**Survey of band gaps across crystals of space group C2/m**

For 10 crystals of space group C2/m, the band gaps were calculated with PBE using GPAW 26.7.0, and the results are collected in the table below. Note on method: the structures were relaxed with PBEsol ahead of, and independently of, the calculations reported here. Unlike the other columns, the mean atomic mass is taken from the formula rather than from the calculations.

```
crystal	band gap (eV)	mean atomic mass (u)
TiNb2VSe8	0.0	76.4
NbW2Mo	0.0	139.1
Cd2As2O7	1.6	44.2
PdPtTe4	0.0	135.3
In2Si2O7	3.0	36.2
Y2Ta2O9	0.0	52.6
YSc2Al3N6	0.7	28.7
ZrTa2C3	0.0	81.5
NaTlSb2Se4	0.2	98.3
Si5Sn	0.3	43.2
```

Splitting the table, the 3 entries that contain oxygen average 1.5 eV in band gap, compared with 0.2 eV for the others. There is a general tendency for the mean atomic mass to be lower where the band gap is larger, although the pattern is not strict. NaTlSb2Se4 and Y2Ta2O9 illustrate an exception: the band gap of NaTlSb2Se4 (0.2 eV) is larger than that of Y2Ta2O9 (0.0 eV), but the mean atomic mass of NaTlSb2Se4 (98.3 u) is higher than that of Y2Ta2O9 (52.6 u).

Calculated band gaps from PBE generally fall short of measured ones.